### Elemental crystals and their calculated density and mean nearest-neighbour distance

All density and mean nearest-neighbour distance values for the 11 elemental crystals below were calculated in VASP at the PBE level.

| crystal | structure | density (g/cm³) | mean nearest-neighbour distance (Å) |
|---|---|---|---|
| C | Ia-3 | 3.55 | 1.457 |
| Mn | P4_132 | 8.38 | 2.356 |
| Ge | diamond | 5.05 | 2.493 |
| Cu | Fd-3m | 8.28 | 2.519 |
| Zn | hcp | 7.16 | 2.661 |
| Ir | bcc | 21.12 | 2.698 |
| Ge | Pm-3m | 6.06 | 2.711 |
| Ga | C2/c | 6.04 | 2.755 |
| Al | R-3c | 2.63 | 2.813 |
| Te | Pmma | 6.44 | 3.120 |
| Pb | hcp | 10.78 | 3.515 |

Among the entries, Pb has the largest mean nearest-neighbour distance at 3.515 Å, while C has the smallest, at 1.457 Å. The mean nearest-neighbour distance and the density show no clear relation to each other in this table.

The densities here are likely slightly too low, as PBE usually gives volumes slightly larger than measured.